**Table of mean nearest-neighbour distance and density for crystals of three elements**

The following table gives calculated values for 15 crystals of three elements: the mean nearest-neighbour distance and density, obtained with SevenNet-0 in SevenNet. The mean atomic mass is simply worked out from the formula, not obtained from the calculations.

```
crystal    structure  mean nearest-neighbour distance (Å)  density (g/cm³)  mean atomic mass (u)
Ba2Br2O         Cmmm                                2.966             4.71                 90.09
Hf2Al3Au3       Amm2                                2.810            12.08                128.60
Cd3HgS4         P3m1                                2.580             5.22                 83.26
Nb2GeS          Imm2                                2.573             7.14                 72.63
Al2SbAs         P3m1                                2.524             3.90                 62.66
Fe2Ni3Pt3       P4mm                                2.501            13.97                109.13
In2NiS4       spinel                                2.386             4.68                 59.51
V6SiSn          Pm-3                                2.364             6.64                 56.56
HfCrC2          R-3m                                2.149            10.12                 63.63
HfW3N4          Cmmm                                2.104            15.49                 98.25
Mn2InB2         Cmmm                                2.085             7.78                 49.26
ZrCuF6         Fm-3m                                2.027             3.32                 33.59
Ge2SiN4          R3m                                1.886             5.65                 32.77
InPN2           P3m1                                1.801             4.88                 43.45
ZrSi2O6         C222                                1.669             2.54                 27.04
```

The mean nearest-neighbour distance ranges from 1.669 Å for ZrSi2O6 to 2.966 Å for Ba2Br2O. Crystals with a larger mean nearest-neighbour distance tend to have a higher mean atomic mass as well, though not without exception. An exception can be seen in Al2SbAs and HfW3N4. With a mean nearest-neighbour distance of 2.524 Å against 2.104 Å, Al2SbAs has the larger mean nearest-neighbour distance, and still its mean atomic mass is lower: 62.66 u against 98.25 u for HfW3N4.